Calculated volumes per atom for crystals that contain titanium

r2SCAN calculations in GPAW supplied the volumes per atom of the 15 crystals that contain titanium in the following table. Only the mean atomic mass is not a computed value. It is given by the formula of each crystal.

```
crystal	structure	volume per atom (Å³)	mean atomic mass (u)
TiPt	P2_13	16.18	121.5
Ti2TaNbRu4	P4/mmm	15.15	96.7
Ti2Te3	P-31c	25.22	95.7
HfTiPb2O6	P4mm	13.57	73.7
Ti2NbGe6	C222	15.85	69.4
TiAl9Ni2Pt3	R3	15.78	66.2
TiNbCu4	Amm2	13.53	65.8
TiGa	CsCl type	15.60	58.8
HfTi2TaSi8	Pm	14.90	56.7
ZrTiSi2	Pmn2_1	16.23	48.8
TiNbAlC	P6_3mc	14.15	44.9
Ti3Nb3Al2C4	P-3m1	13.08	43.7
ZrTiN2	Cmmm	10.84	41.8
Ti3VN4	Pm-3m	9.44	31.3
CaTiAl2O6	R32	9.70	23.8
```

On the whole, the mean atomic mass is higher where the volume per atom is larger. The tendency fails for ZrTiSi2 relative to HfTiPb2O6: the volume per atom is larger for ZrTiSi2 (16.23 Å³, as against 13.57 Å³), whereas the mean atomic mass is lower (48.8 u, as against 73.7 u). TiPt and ZrTiSi2 have almost the same volume per atom (16.18 Å³ and 16.23 Å³) but a clearly different mean atomic mass (121.5 u and 48.8 u).